# Band gap, Poisson's ratio and entropy at 298 K for crystals that contain magnesium

Calculated values of band gap, Poisson's ratio and entropy at 298 K for 13 crystals that contain magnesium follow. Method: PBEsol. Program: Quantum ESPRESSO 7.5.

```
crystal,structure,band gap (eV),Poisson's ratio,entropy at 298 K (J/(K·mol of atoms))
MgTi3B8,P6/mmm,0.00,0.1231,10
Mg8Si3Ge,Pm-3m,0.00,0.1866,27
KMgP,P4/nmm,1.75,0.2283,31
RbKMg2F6,Fm-3m,7.12,0.2358,25
MgSiO3,R-3,6.03,0.2429,11
KMgSb,P4/nmm,1.31,0.2436,39
Na2MgZnAs2,P-4m2,0.52,0.2489,35
MgCdO2,P4/mmm,0.29,0.2990,25
MgGeAs2,I-42d,0.67,0.3101,33
MgZnSe2,P-4m2,1.74,0.3414,35
MgHgTe2,P-4m2,0.56,0.3550,46
MgTe,wurtzite,2.39,0.3612,39
Mg4Ag4Sb3As,P-43m,0.00,0.3838,39
```

Where the entropy at 298 K is higher, the Poisson's ratio is usually higher too. Mg8Si3Ge runs against this: its entropy at 298 K is higher than that of MgSiO3 (27 J/(K·mol of atoms) against 11 J/(K·mol of atoms)), yet its Poisson's ratio is lower (0.1866 against 0.2429). MgTi3B8 sits at the bottom in Poisson's ratio with 0.1231. Mg4Ag4Sb3As sits at the top with 0.3838.

Caveat: makeability is not tested here, and some of these crystals exist only on paper.